# Calculated band gaps of crystals of four elements

Using HSE06 in VASP, I worked out the band gaps for 9 crystals of four elements, and these calculated values make up the table below. Before these calculations, the structures were relaxed using a different method, PBE. The mean atomic mass in the table is not a calculated result, as it follows directly from the chemical formula.

<table>
<tr><th>crystal</th><th>structure</th><th>mean atomic mass (u)</th><th>band gap (eV)</th></tr>
<tr><td>Li2ScAlO4</td><td>P-3m1</td><td>19</td><td>5.0</td></tr>
<tr><td>Zr2HfTiO8</td><td>Cm</td><td>45</td><td>4.4</td></tr>
<tr><td>Li2TiWO6</td><td>R3</td><td>34</td><td>4.2</td></tr>
<tr><td>ZrTiPb2O6</td><td>R3m</td><td>65</td><td>4.1</td></tr>
<tr><td>AlGa2InO6</td><td>Cm</td><td>38</td><td>3.9</td></tr>
<tr><td>Li2TaCo3O8</td><td>R-3m</td><td>36</td><td>3.9</td></tr>
<tr><td>Al3GaIn4O12</td><td>R3</td><td>40</td><td>3.8</td></tr>
<tr><td>Cd3TeSeS</td><td>Imm2</td><td>96</td><td>1.3</td></tr>
<tr><td>Bi4PBrO4</td><td>C2/m</td><td>101</td><td>1.0</td></tr>
</table>

The data suggest that the mean atomic mass tends to decrease as the band gap increases, even if not every crystal follows this. One exception concerns Zr2HfTiO8 and Li2TaCo3O8. The band gap is larger for Zr2HfTiO8 (4.4 eV) than for Li2TaCo3O8 (3.9 eV), while the mean atomic mass of Zr2HfTiO8, at 45 u, is higher than that of Li2TaCo3O8, at 36 u.

Another case that does not fit is ZrTiPb2O6 against Al3GaIn4O12. Although ZrTiPb2O6 has the larger band gap, at 4.1 eV rather than 3.8 eV, its mean atomic mass of 65 u is higher than the 40 u calculated for Al3GaIn4O12. The band gap ranges from 1.0 eV for Bi4PBrO4 up to 5.0 eV for Li2ScAlO4.